## Basal-plane thermal expansion coefficient at 300 K, Young's modulus and elastic constant C11 of crystals that contain aluminium

This table covers 7 crystals that contain aluminium. Its columns give the basal-plane thermal expansion coefficient at 300 K, Young's modulus and elastic constant C11, computed with PBEsol using Quantum ESPRESSO 7.5.

```
crystal           basal-plane thermal expansion coefficient at 300 K (×10⁻⁶/K)  Young's modulus (GPa)  C11 (GPa)
GaAlN2 (P3m1)                                                              3.4                  283.1      363.8
AlCl3 (R-3c)                                                              20.3                   80.3       74.4
AlAg (NiAs type)                                                          19.9                   83.6      137.5
ScAlGaN3 (P3m1)                                                            8.8                  358.6      472.7
InAlN2 (R3m)                                                               4.4                  194.6      278.0
Al2Cu (I4/mcm)                                                            11.9                  117.9      186.0
Al2GaN3 (P3m1)                                                             3.2                  286.6      390.6
```

- In the table, ScAlGaN3 has the highest Young's modulus. That value is 358.6 GPa. At the other end sits AlCl3, with 80.3 GPa.
- The Young's modulus and the elastic constant C11 put these crystals in the same order. Every single crystal keeps its place.
- Group the crystals. The 3 that contain gallium have a mean Young's modulus of 309.4 GPa. The remaining ones have a mean of 119.1 GPa.